**Calculated effective electron mass and band gap for crystals that contain tungsten**

The table below lists the effective electron mass and band gap of 9 crystals that contain tungsten, all calculated with r2SCAN+rVV10 in VASP 6.6.1. The calculations started from crystal structures that had been relaxed with rev-vdW-DF2.

```
crystal,electron mass (mₑ),band gap (eV)
Cr3WO12 (Pm),1.75,1.248
WMoO6 (Pmc2_1),0.79,1.634
WMoO6 (Pmn2_1),0.78,1.499
WMoSe4 (Pmma),0.66,0.976
W3MoSe8 (P-6m2),0.55,1.005
WMoO6 (P2_1/m),0.52,1.424
W4Te5Se3 (P3m1),0.50,0.735
WMoTe4 (P-6m2),0.46,0.840
W3MoTe8 (P-6m2),0.46,0.843
```

A larger band gap tended to go with a larger effective electron mass in this set. Comparing WMoO6 (Pmn2_1) with Cr3WO12 went against the tendency: the band gap of WMoO6 (Pmn2_1) was larger (1.499 eV against 1.248 eV), yet its effective electron mass was smaller (0.78 mₑ against 1.75 mₑ). Likewise, WMoSe4 had an effective electron mass of 0.66 mₑ while WMoO6 (P2_1/m) had one of 0.52 mₑ, which was smaller, even though WMoO6 (P2_1/m) had the larger band gap (1.424 eV against 0.976 eV). We compared the 4 crystals that contain oxygen with the rest: their mean effective electron mass was 0.96 mₑ, compared with 0.53 mₑ for the others.